**Crystals that contain vanadium: volume per atom and density**

We consider 11 crystals that contain vanadium. Their volume per atom and density, given in the table, are results of PET-OMat-S+D3(BJ) calculations carried out in UPET.

\begin{tabular}{lrrr}
\hline
crystal & structure & volume per atom (Å³) & density (g/cm³) \\
\hline
LiVPO5 & C2/m & 13.2 & 2.7 \\
VOF3 & P2\_1/c & 13.8 & 3.0 \\
VOF3 & Pnc2 & 13.7 & 3.0 \\
K2VAgS4 & Fddd & 24.9 & 3.0 \\
BaNb2V2O11 & R-3m & 16.2 & 3.8 \\
ZrVSnS6 & P3m1 & 20.4 & 4.1 \\
TaNb2VO10 & Amm2 & 16.7 & 4.1 \\
TaVO5 & Pnma & 16.9 & 4.4 \\
TaNb2VO10 & P-4 & 14.2 & 4.8 \\
TaVO5 & P-1 & 11.2 & 6.6 \\
VRuSb & half-Heusler & 17.8 & 8.5 \\
\hline
\end{tabular}

No consistent connection between the density and the volume per atom can be discerned in these data. The density of a crystal is its mean atomic mass divided by its volume per atom. With the mass in u and the volume in Å³, multiplying the quotient by 1.6605 gives the density in g/cm³.